# Surface energy and work function of films with (10-11) faces

Calculations with PBEsol in Quantum ESPRESSO 7.5 provide the surface energy and work function of 11 films with (10-11) faces, which are given in the table below.

```
crystal          crystal structure    film  surface energy (J/m²)  work function (eV)
Rh(10-11)                      hcp  12.3 Å                   2.53                5.22
Cu3Pt2(10-11)                 R-3m   6.9 Å                   2.13                5.17
GeSb2Te4(10-11)               R-3m   3.7 Å                   0.44                4.89
NiCu4(10-11)                  R-3m   6.5 Å                   2.09                4.71
Te(10-11)                   P3_221   5.3 Å                   0.39                4.60
GeP3(10-11)                   R-3m  10.3 Å                   0.56                4.49
AlCu4(10-11)                  R-3m   9.0 Å                   1.44                4.39
Al4Ag(10-11)                  R-3m   7.5 Å                   1.02                4.33
Al(10-11)                      hcp  10.9 Å                   1.01                4.15
Mo2N(10-11)                   R-3m   9.8 Å                   2.62                4.05
ScB2(10-11)                 P6/mmm  10.7 Å                   2.62                3.80
```

The work function is largest for Rh(10-11), at 5.22 eV, and smallest for ScB2(10-11), at 3.80 eV. Sorting the crystals by work function gives no recognizable order in the surface energy.